Calculated data: mean nearest-neighbour distance and density of 8 crystals of space group Pnma. Method: PBEsol. Program: GPAW 26.7.0. Mean atomic mass comes from the formula alone, not from the calculations.

```
crystal	mean nearest-neighbour distance (Å)	mean atomic mass (u)	density (g/cm³)
Mg2Ge	2.71	40	3.4
KSbO3	2.13	42	5.6
SrCaSi	3.09	52	2.9
SnCl2	2.70	63	4.2
Ni2Ge	2.36	63	9.2
YNi	2.66	74	6.3
NbIrSi	2.49	104	11.8
Pt2Ge	2.46	154	16.7
```

Mean nearest-neighbour distance and density tend to move in opposite directions. Where the mean nearest-neighbour distance is larger, the density is mostly lower. Compare NbIrSi with KSbO3. NbIrSi has the larger mean nearest-neighbour distance (2.49 Å against 2.13 Å), but its density is higher (11.8 g/cm³ against 5.6 g/cm³). SrCaSi has the largest mean nearest-neighbour distance in the table, 3.09 Å. KSbO3 has the smallest mean nearest-neighbour distance, 2.13 Å.